# Volume per atom, maximum atomic spin moment and formation energy for a set of crystals of space group P4/mmm that contain phosphorus

The table lists volume per atom, maximum atomic spin moment and formation energy for 6 crystals of space group P4/mmm that contain phosphorus, calculated with PBE in VASP 6.6.1. The mean atomic mass is given by the formula rather than calculated.

| crystal | volume per atom (Å³) | mean atomic mass (u) | max. spin moment of an atom (μB) | formation energy (eV/atom) |
|---|---|---|---|---|
| MgVPCl | 17.73 | 35.42 | 2.52 | −0.47 |
| Ba3NiP2O | 29.74 | 78.38 | 0.45 | −1.09 |
| Mg2Ni8P | 11.98 | 49.92 | 0.41 | −0.23 |
| SrCo2AsP | 17.51 | 62.28 | 0.40 | −0.73 |
| RbCaCo4P4 | 17.11 | 48.52 | 0.11 | −0.71 |
| FeNiP4 | 13.45 | 39.74 | 0.00 | −0.17 |

Crystals with a higher formation energy tend to have a smaller volume per atom. An exception: MgVPCl has a higher formation energy than SrCo2AsP (−0.47 eV/atom against −0.73 eV/atom), yet its volume per atom is larger (17.73 Å³ against 17.51 Å³). No crystal in the table exceeds FeNiP4 in formation energy (−0.17 eV/atom), and none falls below Ba3NiP2O (−1.09 eV/atom). Compared with measurement, PBE volumes are usually a little too large and PBE densities a little too low.